**Films with (100) faces: calculated work function and density of states near the Fermi level**

Listed below are 11 films with (100) faces together with their work function and density of states near the Fermi level. These quantities were computed at the PW91 level, and GPAW was used for all calculations. The structures used here were obtained from a preceding relaxation with PBEsol.

<table>
<tr><th>crystal</th><th>crystal structure</th><th>film</th><th>work function (eV)</th><th>DOS within 0.2 eV of the Fermi level (states/eV per atom)</th></tr>
<tr><td>CaLi2(100)</td><td>I4/mmm</td><td>13.3 Å</td><td>2.8</td><td>0.77</td></tr>
<tr><td>CaGa(100)</td><td>Cmcm</td><td>7.9 Å</td><td>3.0</td><td>0.58</td></tr>
<tr><td>NbMo(100)</td><td>Cmmm</td><td>12.8 Å</td><td>3.8</td><td>0.96</td></tr>
<tr><td>TiSi2(100)</td><td>Fddd</td><td>6.0 Å</td><td>4.0</td><td>0.71</td></tr>
<tr><td>RuPb2(100)</td><td>rutile</td><td>6.7 Å</td><td>4.0</td><td>0.57</td></tr>
<tr><td>TaW(100)</td><td>C2/m</td><td>16.0 Å</td><td>4.1</td><td>0.81</td></tr>
<tr><td>CoPdSi2(100)</td><td>P2_1</td><td>13.8 Å</td><td>4.7</td><td>0.48</td></tr>
<tr><td>ScIrSi3(100)</td><td>I4mm</td><td>4.1 Å</td><td>4.7</td><td>0.58</td></tr>
<tr><td>V5Se2O8(100)</td><td>–</td><td>11 Å, Se at the surface</td><td>5.1</td><td>0.46</td></tr>
<tr><td>Mo2SO3(100)</td><td>–</td><td>9 Å, S at the surface</td><td>5.4</td><td>0.40</td></tr>
<tr><td>V5S2O8(100)</td><td>–</td><td>11 Å, S at the surface</td><td>5.9</td><td>0.45</td></tr>
</table>

Among the crystals considered, V5S2O8(100) has the largest work function, at 5.9 eV, while the smallest work function, 2.8 eV, is obtained for CaLi2(100). In most cases, the density of states near the Fermi level is lower where the work function is larger.

An exception is found for TaW(100) and CaGa(100). The work function of TaW(100) is larger (4.1 eV against 3.0 eV), yet its density of states near the Fermi level is higher (0.81 states/eV per atom against 0.58 states/eV per atom). Likewise, NbMo(100) has a larger work function than CaLi2(100) (3.8 eV and 2.8 eV, respectively), yet the density of states near the Fermi level of NbMo(100) is higher (0.96 states/eV per atom compared with 0.77 states/eV per atom). A mean work function of 5.5 eV is obtained for the 3 crystals that contain oxygen, and one of 3.9 eV for the remaining crystals.